Here we turn to 6 crystals of the Cu3Au type that contain tin. Their Young's modulus, lattice parameter a and longitudinal speed of sound, as listed in the table, come from calculations with PBEsol performed in Quantum ESPRESSO 7.5.

| crystal | Young's modulus (GPa) | a (Å) | longitudinal speed of sound (km/s) |
|---|---|---|---|
| Ag3Sn | 76.47 | 4.162 | 3.7 |
| Pt3Sn | 191.65 | 4.002 | 4.2 |
| Cu3Sn | 123.18 | 3.813 | 4.6 |
| La3Sn | 68.96 | 4.945 | 3.4 |
| SnPb3 | 35.47 | 4.880 | 2.5 |
| YSn3 | 58.34 | 4.639 | 3.6 |

Where the Young's modulus is higher, the longitudinal speed of sound is usually higher too. A comparison of Pt3Sn with Cu3Sn runs the other way. With 191.65 GPa against 123.18 GPa, the Young's modulus of Pt3Sn is higher, while its longitudinal speed of sound, 4.2 km/s against 4.6 km/s, is lower.